Each row is one of 10 crystals that contain lanthanum, with its calculated mean nearest-neighbour distance, density and formation energy. The method was WC, and the program was SIESTA 5.4.2.

```
crystal,structure,mean nearest-neighbour distance (Å),density (g/cm³),formation energy (eV/atom)
RbLaSn2S6,P4/mmm,2.72,4.290,-0.9818
LaTiO3,R-3c,2.08,6.461,-3.4487
LaTe,rock salt,3.21,6.691,-1.6000
Sr2LaTaO6,Pmm2,2.10,5.794,-3.1982
LaAlGe,P4/nmm,2.85,5.857,-0.5339
LaSnPb2,P4/mmm,3.44,9.704,-0.5243
La4Sn3,I-43d,3.23,6.620,-0.7854
LaAsO4,I4_1/a,1.86,5.785,-2.3103
Ba2LaSbO6,C2/m,2.20,6.481,-2.7177
KLaHf2O6,Amm2,2.19,7.659,-3.4697
```

LaSnPb2 has the highest formation energy in the table, -0.5243 eV/atom. KLaHf2O6 has the lowest formation energy, -3.4697 eV/atom. Sort the rows by formation energy, and the mean nearest-neighbour distance mostly rises along with it. Exceptions exist. Take LaAsO4: its formation energy, -2.3103 eV/atom, is higher than that of KLaHf2O6, -3.4697 eV/atom. Yet its mean nearest-neighbour distance, 1.86 Å, is smaller than that of KLaHf2O6, 2.19 Å. Averaged over the 5 crystals that contain oxygen, the formation energy is -3.0289 eV/atom. Over all other crystals it is -0.8851 eV/atom.